For 11 crystals of space group R3m that contain bismuth, we calculate the density of states near the Fermi level and volume per atom with PBEsol, running the calculations in VASP, and collect the results in the table below.

<table>
<tr><th>crystal</th><th>DOS within 0.2 eV of the Fermi level (states/eV per atom)</th><th>volume per atom (Å³)</th></tr>
<tr><td>In3Au2Bi</td><td>0.390</td><td>24.66</td></tr>
<tr><td>LaLuBiSb</td><td>0.168</td><td>31.02</td></tr>
<tr><td>SrAg4BiAs</td><td>0.181</td><td>21.92</td></tr>
<tr><td>GaInBiSb</td><td>0.102</td><td>33.16</td></tr>
<tr><td>In2CoNiBi2</td><td>0.703</td><td>20.98</td></tr>
<tr><td>AuBiSeO</td><td>0.184</td><td>19.07</td></tr>
<tr><td>AuBiTeSe</td><td>0.324</td><td>25.38</td></tr>
<tr><td>SrHfBiSb</td><td>0.243</td><td>29.77</td></tr>
<tr><td>Al2In2BiAs3</td><td>0.116</td><td>27.55</td></tr>
<tr><td>NiCu2Ag3Bi2</td><td>0.318</td><td>17.39</td></tr>
<tr><td>In2BiP</td><td>0.163</td><td>31.27</td></tr>
</table>

Sort the crystals by density of states near the Fermi level, and their volumes per atom mostly run the other way. The trend does not hold for In3Au2Bi and AuBiSeO. The density of states near the Fermi level of In3Au2Bi (0.390 states/eV per atom) exceeds that of AuBiSeO (0.184 states/eV per atom), while the volume per atom of In3Au2Bi (24.66 Å³) is larger than the 19.07 Å³ of AuBiSeO.